### Crystals of space group P1: band gap, lattice parameter a and lattice parameter b

We calculated the band gap, lattice parameter a and lattice parameter b of 7 crystals of space group P1. The method was BEEF-vdW, and the program was VASP. Some of these crystals exist only on paper. Calculations of this kind do not show whether all of them can be made.

```
crystal	band gap (eV)	a (Å)	b (Å)
Hg2GeSnAsP3	0.00	5.98	6.0181
ZnCu2GeTe2Se2	0.00	5.94	5.9348
Ga2CuAgTe2SeS	0.22	5.97	6.1213
TaV3O10	1.75	4.80	5.4939
Ta3VO10	1.95	4.88	5.5729
Zr3HfO8	3.75	5.18	5.2398
ZrHf3O8	3.95	5.16	5.2113
```

The lattice parameter a of Hg2GeSnAsP3 is the largest in this set, at 5.98 Å. At the other end, TaV3O10 has a lattice parameter a of 4.80 Å. Sorting by lattice parameter b roughly sorts the crystals by lattice parameter a as well. Where the lattice parameter b is larger, the lattice parameter a is usually larger.

The trend does not hold for TaV3O10 and ZrHf3O8. TaV3O10 has a larger lattice parameter b than ZrHf3O8 (5.4939 Å and 5.2113 Å). Its lattice parameter a of 4.80 Å is still smaller than the 5.16 Å of ZrHf3O8. Ta3VO10 and Zr3HfO8 likewise depart from the tendency. Of the two, Ta3VO10 has the larger lattice parameter b (5.5729 Å against 5.2398 Å). Its lattice parameter a (4.88 Å) is still smaller than that of Zr3HfO8 (5.18 Å). Of the crystals listed, 4 contain oxygen. These have a mean lattice parameter a of 5.00 Å, compared with 5.96 Å for the remainder.